## Crystals of space group Fddd: calculated formation energy, density and volume per atom

Consider the 7 crystals of space group Fddd in the table below, whose formation energy, density and volume per atom have been obtained from MACE-MPA-0 calculations run in MACE 0.3.16. Unlike the other columns, the mean atomic mass needs no calculation of this kind, since it follows from the formula.

| crystal | formation energy (eV/atom) | density (g/cm³) | volume per atom (Å³) | mean atomic mass (u) |
|---|---|---|---|---|
| CrSn2 | 0.14 | 7.98 | 20.1 | 96.47 |
| NbSn2 | −0.15 | 8.02 | 22.8 | 110.11 |
| NbGe2 | −0.38 | 8.04 | 16.4 | 79.39 |
| NbSi2 | −0.55 | 5.59 | 14.8 | 49.69 |
| Ag2SO4 | −1.02 | 5.05 | 14.6 | 44.54 |
| SnO2 | −1.43 | 3.55 | 23.5 | 50.24 |
| Na2SO4 | −1.97 | 2.53 | 13.3 | 20.29 |

If we order the crystals by formation energy, the density mostly increases along the list, so a higher formation energy tends to come with a higher density. CrSn2 and NbGe2 go against this tendency. CrSn2 has the higher formation energy (0.14 eV/atom against −0.38 eV/atom), yet its density is lower: 7.98 g/cm³ against 8.04 g/cm³. For the 3 crystals that contain oxygen, the density averages 3.71 g/cm³, whereas the remaining crystals have a mean of 7.41 g/cm³.